### Crystals of space group Pmm2: bulk modulus and density

For 20 crystals of space group Pmm2, the table gives the bulk modulus and density. These are calculated values, obtained with MACE-MPA-0 in MACE.

| crystal | bulk modulus (GPa) | density (g/cm³) |
|---|---|---|
| In4SbAsN2 | 67 | 6.184 |
| Zr3HfC2N2 | 260 | 8.345 |
| Nb3Co2Ni2Si5 | 164 | 6.136 |
| ZrHf2CrN4 | 237 | 10.353 |
| SnPbSeS | 41 | 6.395 |
| Al2Ni6BiSb | 125 | 8.056 |
| TaNbAsP | 203 | 9.544 |
| MgCd2HgSe4 | 40 | 5.358 |
| AlSb3As2P2 | 44 | 5.098 |
| MgZnPI | 32 | 3.585 |
| Mn2FeCu4Pt | 146 | 9.739 |
| Fe3Co5 | 202 | 8.331 |
| VWCN | 310 | 11.266 |
| NbCrSiC | 215 | 6.302 |
| TiNbPb2O6 | 76 | 7.902 |
| MnFeNiPt | 173 | 11.476 |
| MnFe2Ni6Pd3 | 178 | 9.225 |
| Mg2CdHgTe3S | 37 | 4.864 |
| HfFeCoNi | 150 | 10.553 |
| Co7W | 218 | 10.869 |

Of all the crystals in the table, VWCN has the highest bulk modulus, 310 GPa, and MgZnPI the lowest, 32 GPa. There is a tendency for the density and the bulk modulus to rise together: crystals with a higher density usually have a higher bulk modulus. Mn2FeCu4Pt and NbCrSiC go against this. Although Mn2FeCu4Pt has the higher density of the two (9.739 g/cm³ and 6.302 g/cm³), its bulk modulus of 146 GPa is lower than the 215 GPa of NbCrSiC. MnFeNiPt and Zr3HfC2N2 also go against the tendency. Although MnFeNiPt has the higher density (11.476 g/cm³ compared with 8.345 g/cm³), its bulk modulus (173 GPa) is lower than that of Zr3HfC2N2 (260 GPa). Averaged over the 3 crystals that contain carbon, the bulk modulus is 262 GPa, compared with 125 GPa for the remaining crystals. The density hardly differs between VWCN (11.266 g/cm³) and MnFeNiPt (11.476 g/cm³). Their bulk moduli, however, are quite different, 310 GPa against 173 GPa. These calculations say nothing about whether each crystal can be made. Several are known only on paper.